This table holds the refractive index, formation energy and minimum optical phonon frequency for 9 crystals that contain gallium. None of it is measured: the numbers were computed with PBEsol, using the unnamed code.

```
crystal    structure  long-wavelength refractive index  formation energy (eV/atom)  min. optical phonon at Γ (cm⁻¹)
Ga5BP6            Cm                             3.306                     -0.3417                            86.58
GaAlN2          C2/m                             2.551                     -0.7356                           156.88
Al2GaInN4      P-42m                             2.391                     -0.8205                           152.87
NaGaSnS4         I-4                             2.262                     -0.7095                            79.18
Al2GaB2N5        R3m                             2.251                     -0.8853                           112.13
GaIn3O6           R3                             2.240                     -1.6808                           125.78
K2GaInS4         I-4                             2.163                     -0.9833                            56.50
ScGaO3            Cm                             2.137                     -2.6906                            63.08
MgGaInO4        Imma                             1.985                     -2.0427                            93.18
```

Crystals with a higher formation energy tend to have a higher refractive index as well, though this is a tendency and not a strict rule. An exception to watch for is NaGaSnS4. Its formation energy of -0.7095 eV/atom is above the -0.7356 eV/atom of GaAlN2, and still its refractive index (2.262) is lower than that of GaAlN2 (2.551).